Calculated volume per atom, band gap and shear modulus of crystals that contain sulfur

Here we consider 7 crystals that contain sulfur and report their volume per atom, band gap and shear modulus, which were calculated at the revPBE+D3(BJ) level with SIESTA.

| crystal | volume per atom (Å³) | band gap (eV) | shear modulus (GPa) |
|---|---|---|---|
| Mg3Se2S (I-4m2) | 24.9 | 3.0 | 13.67 |
| Al2CdS4 (spinel) | 19.1 | 2.7 | 31.55 |
| ZnAl2S4 (spinel) | 17.7 | 2.6 | 44.19 |
| Zn3Se2S (I-4m2) | 21.9 | 1.8 | 25.87 |
| CdS (wurtzite) | 25.0 | 1.5 | 11.97 |
| Ga2SeS (P-3m1) | 22.9 | 1.2 | 22.51 |
| In2SeS (P-3m1) | 27.7 | 0.6 | 18.09 |

At one end of the range stands ZnAl2S4, with a shear modulus of 44.19 GPa, and at the other CdS, with 11.97 GPa. On the whole, the shear modulus is lower where the volume per atom is larger, although the trend is not strict. Not every pair follows this pattern. Although In2SeS has a larger volume per atom than Mg3Se2S, 27.7 Å³ versus 24.9 Å³, its shear modulus of 18.09 GPa is higher than that of Mg3Se2S, which is 13.67 GPa.